**Titanium vacancies: maximum shift of a host atom and outward shift of the neighbours**

The calculations used PET-OMAD-S in UPET and cover 13 titanium vacancies. For each, the table gives the maximum shift of a host atom and outward shift of the neighbours.

| crystal | crystal structure | defect | max. shift of a host atom (Å) | mean outward shift of neighbours (Å) |
|---|---|---|---|---|
| Sc2TiAgN4 | P-6m2 | Ti vacancy, cell of 31 atoms | 0.465 | 0.33 |
| TiTaC2 | P4/mmm | Ti vacancy, cell of 31 atoms | 0.053 | 0.04 |
| TiTaWN3 | P3m1 | Ti vacancy, cell of 23 atoms | 0.095 | 0.07 |
| Ti2GeC | P6_3/mmc | Ti vacancy, cell of 31 atoms | 0.073 | 0.07 |
| ZrTiSi4 | Amm2 | Ti vacancy, cell of 29 atoms | 0.141 | -0.08 |
| TiMo2Si6 | C222 | Ti vacancy, cell of 35 atoms | 0.096 | -0.06 |
| Ti3NiSi4 | Pm | Ti vacancy (8-fold site), cell of 31 atoms | 0.799 | -0.20 |
| TiNbRu2 | P4/mmm | Ti vacancy, cell of 31 atoms | 0.082 | 0.04 |
| ZrTiSi2 | Pmn2_1 | Ti vacancy, cell of 31 atoms | 0.123 | -0.07 |
| HfTiGa4 | I-4m2 | Ti vacancy, cell of 23 atoms | 0.113 | -0.05 |
| ZrTiCN | R3m | Ti vacancy, cell of 27 atoms | 0.130 | 0.12 |
| LiTi2O4 | spinel | Ti vacancy, cell of 27 atoms | 0.263 | 0.19 |
| Ti3CN2 | P-3m1 | Ti vacancy (next to 6 N), cell of 23 atoms | 0.074 | 0.07 |

For these crystals, knowing the outward shift of the neighbours says little about the maximum shift of a host atom. The maximum shift of a host atom is largest for the Ti vacancy in Ti3NiSi4 and smallest for the Ti vacancy in TiTaC2.